**Surface energy and mean nearest-neighbour distance in a set of films that contain nickel**

The table below lists the surface energy and mean nearest-neighbour distance of 11 films that contain nickel, all calculated with CHGNet 0.3.0 in the chgnet package.

```
crystal       crystal structure    film  surface energy (J/m²)  mean nearest-neighbour distance (Å)
NiPt(101)                P4/mmm   8.7 Å                   1.24                                 2.60
Ni3Pd(111)           Cu3Au type   8.4 Å                   1.39                                 2.51
NiRu(11-20)                R-3m   6.5 Å                   1.88                                 2.49
MnNi2Sn(110)            Heusler   4.3 Å                   0.75                                 2.47
YNi(010)                   Pnma   4.1 Å                   0.99                                 2.56
FeNiB2(010)                Amm2   4.3 Å                   1.70                                 1.95
NiSb(11-20)           NiAs type   3.9 Å                   0.72                                 2.50
NiSi(001)                 P2_13   4.5 Å                   0.71                                 2.28
FeNi(001)                  Cccm   6.2 Å                   1.63                                 2.47
NiCu(11-20)                R-3m   7.4 Å                   1.59                                 2.44
TiNi(010)                P2_1/m  11.9 Å                   1.27                                 2.49
```

NiPt(101) has the largest mean nearest-neighbour distance here, 2.60 Å, while FeNiB2(010) has the smallest mean nearest-neighbour distance, 1.95 Å. The surface energy does not follow the mean nearest-neighbour distance in any obvious direction for this set. Compare NiRu(11-20) and NiSb(11-20). Their mean nearest-neighbour distances are close, at 2.49 Å and 2.50 Å, while the surface energy is 1.88 J/m² for NiRu(11-20) and 0.72 J/m² for NiSb(11-20).